With LDA in GPAW, the minimum optical phonon frequency, lattice parameter a and maximum zone-centre phonon frequency without LO shift were calculated for 6 crystals of space group F-43m that contain silver, and the table collects the results.

| crystal | min. optical phonon at Γ (cm⁻¹) | a (Å) | max. phonon at Γ, no LO shift (cm⁻¹) |
|---|---|---|---|
| Cd2AgSn | 58.39 | 6.89 | 99.19 |
| MgAgPdSn | 85.83 | 6.47 | 227.02 |
| LiMgAgSn | 119.93 | 6.55 | 308.62 |
| LiAgPtSn | 129.02 | 6.33 | 335.71 |
| Li2AgSn | 133.01 | 6.39 | 351.51 |
| Li2AlAg | 190.02 | 6.15 | 415.41 |

As a tendency, crystals whose maximum zone-centre phonon frequency without LO shift is higher have a smaller lattice parameter a. A counterexample is LiMgAgSn, whose maximum zone-centre phonon frequency without LO shift of 308.62 cm⁻¹ is higher than the 227.02 cm⁻¹ of MgAgPdSn, while its lattice parameter a, 6.55 Å, is larger than the 6.47 Å found for MgAgPdSn. No crystal in the table exceeds the lattice parameter a of Cd2AgSn (6.89 Å), and none falls below that of Li2AlAg (6.15 Å).